We run PBE+D3(BJ) calculations in GPAW on 11 films with (11-20) faces and collect their minimum direct gap, ionisation energy and electron affinity in the table below. We don't relax the structures in these runs. That step uses PBEsol, a different method, and happens first.

```
crystal          crystal structure             film  minimum direct gap (eV)  ionisation energy (eV)  electron affinity (eV)
MgTe(11-20)               wurtzite           11.4 Å                    2.708                   5.863                   3.155
RbKCl2(11-20)                 R-3m            6.8 Å                    4.070                   5.558                   1.488
Ga2PN(11-20)                  P3m1            3.5 Å                    2.316                   5.377                   3.062
InBP2(11-20)                   R3m            3.6 Å                    1.228                   5.373                   4.170
AgInTe2(11-20)                 R3m            4.6 Å                    1.622                   5.298                   3.688
AlGa2P2N(11-20)               P3m1            5.5 Å                    0.674                   5.279                   4.682
GaInP2(11-20)                  R3m            8.0 Å                    1.718                   5.258                   3.880
LuCuS2(11-20)                 P3m1            7.6 Å                    1.828                   4.672                   2.946
Ga2AsN(11-20)                  R3m            3.6 Å                    0.849                   4.561                   3.920
Ge3Sn(11-20)                   R3m  8.3 Å, H-capped                    0.972                   4.350                   3.507
SrCaO2(11-20)                P-6m2            6.8 Å                    0.950                   2.168                   1.218
```

If we compare any two crystals, the one with the higher ionisation energy most often has the larger minimum direct gap as well. Take InBP2(11-20) and LuCuS2(11-20). The ionisation energy of InBP2(11-20) is higher, 5.373 eV against 4.672 eV, but its minimum direct gap, 1.228 eV, is smaller than that of LuCuS2(11-20), 1.828 eV. The minimum direct gap runs from 0.674 eV for AlGa2P2N(11-20) up to 4.070 eV for RbKCl2(11-20).